**Results: basal-plane phonon-limited resistivity at 300 K, elastic constant C12, lattice parameter a and elastic constant C13 for crystals of space group P-3m1 that contain nitrogen**

I ran PBEsol calculations in the unnamed plane-wave code for 12 crystals of space group P-3m1 that contain nitrogen and collected their basal-plane phonon-limited resistivity at 300 K, elastic constant C12, lattice parameter a and elastic constant C13 in the table below.

```
crystal   basal-plane phonon-limited resistivity at 300 K (μΩ cm)  C12 (GPa)  a (Å)  C13 (GPa)
Zr4Al2CN                                                     30.1      64.91  3.262      90.74
Nb4Ru2CN                                                     49.1     193.43  3.043     178.03
HfNb2CN2                                                     42.0     152.53  3.152     217.12
Zr3C2N                                                       10.3     123.00  3.278     131.35
TiMo3N4                                                      20.6     211.73  2.832     200.82
Zr2HfN3                                                      12.1     149.92  3.205     187.66
Zr2HfCN2                                                     12.9     133.07  3.241     157.85
Zr2TiN3                                                      17.4     144.75  3.147     188.38
ZrHf2CN2                                                     13.2     136.10  3.223     165.93
Nb4Si2CN                                                     25.6     156.89  3.191     190.77
Hf2TiCN2                                                     23.3     141.21  3.157     159.26
TaMo3N4                                                      11.7     222.13  2.846     215.96
```

On the whole, the elastic constant C12 is lower where the lattice parameter a is larger. I note Nb4Si2CN against Zr2TiN3 as an exception: the lattice parameter a is 3.191 Å vs. 3.147 Å, so the lattice parameter a of Nb4Si2CN is larger, while its elastic constant C12, 156.89 GPa, is higher than the 144.75 GPa I get for Zr2TiN3. Among the entries, 6 crystals contain zirconium. Their mean lattice parameter a is 3.226 Å, while the others average 3.037 Å.